I calculated the mean nearest-neighbour distance and density of 7 crystals of space group I4/mmm with PET-OMAD-S in UPET and list the results in the table below. The mean atomic mass is taken from the formula of each crystal and does not come from the computations.

| crystal | mean nearest-neighbour distance (Å) | density (g/cm³) | mean atomic mass (u) |
|---|---|---|---|
| Ca2ZnAs2 | 2.535 | 3.622 | 59.1 |
| Rb5Sr2Bi3 | 3.660 | 4.418 | 123.0 |
| CoNi2Si6 | 2.304 | 4.984 | 38.3 |
| YTi2Ga4 | 2.675 | 6.439 | 66.2 |
| TaAl2 | 2.790 | 7.922 | 78.3 |
| BaPd2As2 | 2.731 | 8.044 | 100.0 |
| GaIn2N3 | 2.183 | 8.098 | 56.9 |

In general, the mean nearest-neighbour distance is larger where the mean atomic mass is higher, although the trend is not strict. An exception: BaPd2As2 has a higher mean atomic mass than TaAl2 (100.0 u against 78.3 u), yet its mean nearest-neighbour distance of 2.731 Å is smaller than the 2.790 Å of TaAl2. In terms of mean nearest-neighbour distance, Rb5Sr2Bi3 (3.660 Å) and GaIn2N3 (2.183 Å) mark the two ends of the set.